**Calculated minimum direct gap, electron affinity and ionisation energy for films that contain silicon**

Using GPAW 26.7.0 with PW91, we computed the minimum direct gap, electron affinity and ionisation energy of 7 films that contain silicon. The table summarizes the results. Geometries were relaxed with PBE before the runs reported here.

| crystal | crystal structure | film | minimum direct gap (eV) | electron affinity (eV) | ionisation energy (eV) |
|---|---|---|---|---|---|
| SiGe(110) | zinc blende | 6.0 Å, H-capped | 1.65 | 3.048 | 4.7 |
| SiO2(0001) | P3_121 | 5.5 Å | 3.69 | 4.466 | 8.1 |
| SiSn(11-20) | R-3m | 8.5 Å, H-capped | 0.98 | 3.609 | 4.5 |
| Si3N4(0001) | P6_3/m | 4.4 Å | 1.34 | 4.655 | 5.9 |
| Si5Sn(11-20) | P3m1 | 4.0 Å, H-capped | 2.07 | 3.095 | 5.2 |
| Si3Ge4C(11-20) | P3m1 | 3.8 Å | 0.56 | 4.290 | 4.8 |
| SiGeO4(110) | C222_1 | 10.2 Å | 4.05 | 4.441 | 8.4 |

As the minimum direct gap rises, the ionisation energy mostly rises too, though not in every case. Compare SiGe(110) and Si3N4(0001): SiGe(110) has the larger minimum direct gap, 1.65 eV against 1.34 eV, yet its ionisation energy of 4.7 eV is lower than the 5.9 eV found for Si3N4(0001). The largest minimum direct gap in the table belongs to SiGeO4(110) (4.05 eV), the smallest to Si3Ge4C(11-20) (0.56 eV).